In what follows, 12 crystals that contain lead are compared by their mean nearest-neighbour distance, formation energy, density and shear modulus, all calculated with LDA in Quantum ESPRESSO.

| crystal | structure | mean nearest-neighbour distance (Å) | formation energy (eV/atom) | density (g/cm³) | shear modulus (GPa) |
|---|---|---|---|---|---|
| Sc3AlPb | Pm-3m | 2.70 | 0.0558 | 4.94 | 32.01 |
| Sc3PbS4 | Pm-3m | 2.66 | -1.5531 | 5.20 | 51.78 |
| Sc3GaPb | Pm-3m | 2.67 | -0.2251 | 5.70 | 39.31 |
| Y3PbS4 | Pm-3m | 2.76 | -1.7719 | 5.92 | 45.65 |
| MgPb2S3 | P-3m1 | 2.77 | -0.8945 | 6.65 | 34.70 |
| SrPb3S4 | Pm-3m | 2.93 | -1.0637 | 6.93 | 33.45 |
| ScPb3S4 | Pm-3m | 2.85 | -0.8141 | 7.15 | 29.72 |
| LiPbH3 | cubic perovskite | 2.00 | 0.0568 | 7.18 | 21.55 |
| YPb3S4 | Pm-3m | 2.88 | -0.9335 | 7.30 | 22.95 |
| CdPb2S3 | P-3m1 | 2.80 | -0.6050 | 7.57 | 28.85 |
| BaPb3Se4 | Pm-3m | 3.08 | -0.8814 | 7.61 | 26.38 |
| LaSn2Pb | P4/mmm | 3.35 | -0.6035 | 9.10 | 31.25 |

Across the table, the shear modulus is highest for Sc3PbS4 (51.78 GPa) and lowest for LiPbH3 (21.55 GPa). A higher shear modulus is, for the most part, accompanied by a lower density. One exception is LaSn2Pb: its shear modulus is higher than that of LiPbH3 (31.25 GPa against 21.55 GPa), yet its density, 9.10 g/cm³, is higher than that of LiPbH3, 7.18 g/cm³.